### A table of mean nearest-neighbour distance and density for crystals that contain sulfur

The following table gives calculated values for the mean nearest-neighbour distance and density of 15 crystals that contain sulfur. The calculations were carried out in Quantum ESPRESSO with PBEsol. The mean atomic mass given in the table is not a result of the calculations. It follows directly from the chemical formula.

| crystal | structure | mean nearest-neighbour distance (Å) | mean atomic mass (u) | density (g/cm³) |
|---|---|---|---|---|
| Ca4SeS3 | Pm-3m | 2.846 | 42 | 3.0 |
| Be4Se3S | P-43m | 2.158 | 38 | 3.9 |
| V3S4 | P6_3/m | 2.317 | 40 | 4.2 |
| Zn4CdS5 | R3m | 2.334 | 53 | 4.4 |
| TaVS5 | P2/m | 2.274 | 56 | 4.7 |
| Zn3Cd2SeS4 | R3m | 2.390 | 63 | 4.7 |
| MnS2 | Pa-3 | 2.259 | 40 | 4.9 |
| Ba4Te3S | Pm-3m | 3.413 | 121 | 5.0 |
| GeSn2S3 | P-3m1 | 2.780 | 68 | 5.1 |
| TaAsS4 | Cmmm | 2.430 | 64 | 5.2 |
| BaSiSO6 | F-43m | 1.844 | 33 | 5.2 |
| Cd5TeSeS3 | R3m | 2.572 | 86 | 5.3 |
| Cd5HgSe2S4 | P3m1 | 2.547 | 87 | 5.6 |
| Ge2Sn2Se3S | R-3m | 2.822 | 81 | 5.9 |
| MgPb3S4 | Pm-3m | 2.887 | 97 | 6.7 |

The mean nearest-neighbour distance ranges from 1.844 Å for BaSiSO6 to 3.413 Å for Ba4Te3S. Broadly speaking, the mean atomic mass increases with the mean nearest-neighbour distance in this set, so that a larger mean nearest-neighbour distance generally means a higher mean atomic mass. Not every crystal fits this picture. For Ca4SeS3 the mean nearest-neighbour distance is 2.846 Å, which is larger than the 2.430 Å of TaAsS4, but for TaAsS4 the mean atomic mass is 64 u, and that of Ca4SeS3, 42 u, is lower. For Ca4SeS3 the mean nearest-neighbour distance is 2.846 Å and for Ge2Sn2Se3S it is 2.822 Å, almost the same value. The mean atomic mass, on the other hand, is 42 u for Ca4SeS3 and 81 u for Ge2Sn2Se3S.